Calculations with PBEsol in FLEUR MaX-R8.1 provided the band gaps of 10 crystals that contain strontium, which are summarized in the table below. Structural relaxation had been done separately, with PBE, prior to the calculations reported here. Unlike the other columns, the mean atomic mass is taken from the formula and not from the calculations.

```
crystal	structure	mean atomic mass (u)	band gap (eV)
SrCa2F6	I4/mmm	31.3	6.73
BaSr2Ti3O9	P3m1	40.0	2.20
SrClF	P4/nmm	47.4	5.75
Sr2RuSnO6	P4/mmm	49.1	0.00
Sr2BrN	R-3m	67.3	1.71
BaSrPb2O6	P4/mmm	73.5	0.00
SrGa3	Cu3Au type	74.2	0.00
SrCuBiS3	Cmcm	76.1	1.44
SrLi3GaTe4	P-43m	76.5	0.64
SrAg5	P6/mmm	104.5	0.00
```

The band gap and the mean atomic mass tend to move in opposite directions: a larger band gap usually comes with a lower mean atomic mass. Against this trend, SrCuBiS3 has a larger band gap than Sr2RuSnO6 (1.44 eV versus 0.00 eV), and still the mean atomic mass of SrCuBiS3 is higher: 76.1 u against 49.1 u. A further exception appears for SrLi3GaTe4 and BaSrPb2O6. Here SrLi3GaTe4 has a larger band gap, 0.64 eV compared with 0.00 eV, but a mean atomic mass that is higher, 76.5 u compared with 73.5 u. It should be kept in mind that these calculations do not establish whether each crystal can actually be made. Some are known only as computed structures.